**Crystals of space group R-3m: elastic constant C11 and Debye temperature**

Listed here are 10 crystals of space group R-3m with their elastic constant C11 and Debye temperature. The values come from calculations with PET-OMat-S, run in UPET 0.3.1.

| crystal | C11 (GPa) | elastic Debye temperature (K) |
|---|---|---|
| ZrTi4N5 | 448 | 775 |
| Al2PN | 189 | 578 |
| LuNbC2 | 407 | 563 |
| TaNbCN | 483 | 522 |
| CoCu4 | 255 | 371 |
| Cd4SnSe5 | 89 | 223 |
| K4CuP2 | 30 | 212 |
| Cu2SbBr | 85 | 202 |
| SrLi2Ga | 46 | 197 |
| EuPbTe2 | 60 | 166 |

In this set the elastic constant C11 is highest for TaNbCN (483 GPa) and lowest for K4CuP2 (30 GPa). A higher elastic constant C11 goes, on the whole, with a higher Debye temperature.

Compared with Al2PN, TaNbCN has a higher elastic constant C11, 483 GPa against 189 GPa. Even so, its Debye temperature of 522 K is lower than that of Al2PN, 578 K. Averaged over the 3 crystals that contain nitrogen, the elastic constant C11 is 373 GPa, against 139 GPa for the rest.